This entry covers 11 crystals that contain nitrogen. Their volume per atom and density were calculated with r2SCAN, using VASP. The mean atomic mass is given for reference. It follows from the formula alone.

| crystal | structure | mean atomic mass (u) | volume per atom (Å³) | density (g/cm³) |
|---|---|---|---|---|
| Sr2AuN | Cmcm | 97 | 23.59 | 6.80 |
| SrVN2 | P2_1/c | 42 | 15.01 | 4.61 |
| Zr3Ge3N8 | R3 | 43 | 12.80 | 5.59 |
| YSc2N3 | P4/mmm | 37 | 12.63 | 4.84 |
| Ga3InN4 | P3m1 | 48 | 12.44 | 6.34 |
| AlGa4InN6 | P3 | 42 | 11.85 | 5.89 |
| Sc3InN4 | P2/c | 38 | 11.77 | 5.39 |
| Hf5TiN6 | P2/m | 85 | 11.21 | 12.64 |
| Ta3NbN4 | Pmm2 | 86 | 10.65 | 13.48 |
| HfWMo2N4 | P3m1 | 76 | 10.43 | 12.14 |
| TaWN2 | P-3m1 | 98 | 10.39 | 15.69 |

The largest volume per atom here is 23.59 Å³, for Sr2AuN. The smallest is 10.39 Å³, for TaWN2. Sorting by density roughly sorts by volume per atom in the opposite direction. The match is not exact. Compare Sr2AuN with Sc3InN4. The density of Sr2AuN is higher, at 6.80 g/cm³ versus 5.39 g/cm³. Its volume per atom, at 23.59 Å³ versus 11.77 Å³, is larger all the same. Sr2AuN has the larger volume per atom, yet it is denser than Sc3InN4. Its atoms are heavier on average, 97 u against 38 u. Density is mean atomic mass over volume per atom, so this accounts for the difference.